The table below gives the band gap and formation energy of 7 crystals of space group P4/mmm that contain oxygen, all calculated with PW91 in SIESTA. Band gaps calculated with PW91 are usually smaller than measured ones.

| crystal | band gap (eV) | formation energy (eV/atom) |
|---|---|---|
| SrCaPb2O6 | 0.00 | -1.527 |
| BaTiAl2O6 | 0.39 | -2.662 |
| BaHfAl2O6 | 2.01 | -2.949 |
| SrZr2PbO6 | 2.98 | -3.003 |
| BaZrAl2O6 | 1.66 | -3.109 |
| SrZrAl2O6 | 1.69 | -3.174 |
| SrCaHf2O6 | 3.64 | -3.442 |

SrCaHf2O6 has the largest band gap in the table, at 3.64 eV, and SrCaPb2O6 the smallest, at 0.00 eV. If you compare two crystals, the one with the higher formation energy usually has the smaller band gap. BaHfAl2O6 has a higher formation energy than BaZrAl2O6 (-2.949 eV/atom against -3.109 eV/atom), but its band gap, 2.01 eV, is larger than that of BaZrAl2O6, 1.66 eV.